**Comparing volume per atom, density and band gap across crystals that contain potassium**

For 9 crystals that contain potassium, we compute the volume per atom, density and band gap with PBEsol, using the unnamed plane-wave code, and collect the results in the table below.

| crystal | structure | volume per atom (Å³) | density (g/cm³) | band gap (eV) |
|---|---|---|---|---|
| KNaTa2S6 | P4/mmm | 22.0 | 4.6 | 0.00 |
| KAuS | Cmcm | 26.9 | 5.5 | 1.92 |
| K3TaO8 | I-42m | 15.0 | 3.9 | 3.27 |
| KZr2FeO6 | Amm2 | 14.0 | 4.4 | 0.59 |
| K2ScBO4 | F-43m | 15.0 | 2.7 | 2.92 |
| KLaTaBiO6 | P4mm | 15.6 | 7.0 | 1.55 |
| K2TaVO6 | Amm2 | 12.3 | 5.5 | 1.95 |
| KBe2BO3F2 | R32 | 11.9 | 2.4 | 6.14 |
| K4PI | R-3m | 43.1 | 2.0 | 0.00 |

K4PI has the largest volume per atom in the table (43.1 Å³), and KBe2BO3F2 has the smallest volume per atom (11.9 Å³). Most crystals follow one pattern here: the larger the volume per atom, the smaller the band gap. KAuS does not follow this trend. Its volume per atom is larger than that of KZr2FeO6 (26.9 Å³ against 14.0 Å³), but its band gap is larger (1.92 eV against 0.59 eV). The 6 crystals that contain oxygen have a mean volume per atom of 14.0 Å³, while the others average 30.7 Å³.